### Results for crystals that contain tin: mean nearest-neighbour distance, transverse speed of sound and shear modulus

Listed below are the mean nearest-neighbour distance, transverse speed of sound and shear modulus of 12 crystals that contain tin. The numbers come from calculations with optB88-vdW as the method and SIESTA 5.4.2 as the code. No calculation enters the mean atomic mass, which follows from the composition given by each formula.

| crystal | mean nearest-neighbour distance (Å) | transverse speed of sound (km/s) | shear modulus (GPa) | mean atomic mass (u) |
|---|---|---|---|---|
| Sn4Se3S (Pm-3m) | 3.04 | 2.31 | 29.4 | 92.98 |
| Mg2Sn (antifluorite) | 2.95 | 2.90 | 29.5 | 55.77 |
| Pt3Sn (Cu3Au type) | 2.89 | 1.84 | 58.4 | 175.99 |
| Sr3SnO (Pm-3m) | 2.78 | 2.85 | 39.4 | 79.51 |
| NiSn (CsCl type) | 2.77 | 1.11 | 11.2 | 88.70 |
| Ca3SnO (Pm-3m) | 2.61 | 3.61 | 49.3 | 50.99 |
| Cd2SnPbP4 (I-4) | 2.60 | 2.15 | 23.6 | 84.33 |
| ZrSnS4 (Imma) | 2.59 | 2.50 | 24.3 | 56.36 |
| CdSnP2 (I-42d) | 2.58 | 2.45 | 27.3 | 73.27 |
| Rb2Sn2O5 (P4/mmm) | 2.26 | 2.43 | 31.1 | 54.26 |
| SnO2 (Pbcn) | 2.08 | 3.19 | 67.2 | 50.24 |
| Mg4SiSnO8 (F-43m) | 1.90 | 4.43 | 80.0 | 26.57 |

- No crystal here exceeds Mg4SiSnO8 in transverse speed of sound, which reaches 4.43 km/s, and none falls below NiSn, which comes to 1.11 km/s.
- The transverse speed of sound and the mean atomic mass move mostly in opposite directions: a higher transverse speed of sound usually goes with a lower mean atomic mass.
- Sr3SnO and Rb2Sn2O5 go against this tendency: Sr3SnO has the higher transverse speed of sound (2.85 km/s against 2.43 km/s), yet its mean atomic mass is higher, 79.51 u against 54.26 u.